### Density and volume per atom across a set of crystals of three elements

MACE was used with MACE-MPA-0 to calculate density and volume per atom. The calculations cover 16 crystals of three elements. The table below gives the results. The mean atomic mass is fixed by the composition. The calculations play no part in it.

| crystal | mean atomic mass (u) | density (g/cm³) | volume per atom (Å³) |
|---|---|---|---|
| NaAu3Se2 (P-3m1) | 128.6 | 7.7 | 27.78 |
| LiFePt2 (P4/mmm) | 113.2 | 13.6 | 13.78 |
| Ni2AuSn (F-43m) | 108.3 | 11.8 | 15.26 |
| Mn3CoTe4 (C2/m) | 91.8 | 7.0 | 21.65 |
| Sn2SeS (P4/mmm) | 87.1 | 5.5 | 26.51 |
| AlCuTe2 (R3m) | 86.4 | 5.1 | 28.21 |
| TaBiO4 (P-4m2) | 75.7 | 10.0 | 12.53 |
| ZrTaC2 (Imma) | 74.0 | 10.2 | 12.04 |
| Zr4WSi5 (R-3m) | 68.9 | 6.1 | 18.68 |
| BaEuAl8 (Cmmm) | 50.5 | 3.8 | 22.32 |
| LaScO3 (P-3m1) | 46.4 | 5.5 | 13.95 |
| SrZrO3 (Pnma) | 45.4 | 5.2 | 14.36 |
| MgRh2O4 (spinel) | 42.0 | 6.0 | 11.60 |
| MnAl2Fe (P4/mmm) | 41.2 | 5.5 | 12.44 |
| MgZn2O3 (Immm) | 33.8 | 5.6 | 10.00 |
| NbSi4C5 (Imm2) | 26.5 | 3.9 | 11.23 |

The volume per atom ranges from 10.00 Å³ for MgZn2O3 to 28.21 Å³ for AlCuTe2. In this table, a higher mean atomic mass tends to go with a larger volume per atom. The tendency has exceptions. The tendency does not hold for every pair. For LiFePt2, the mean atomic mass is higher than for BaEuAl8 (113.2 u and 50.5 u), but the volume per atom is smaller (13.78 Å³ and 22.32 Å³).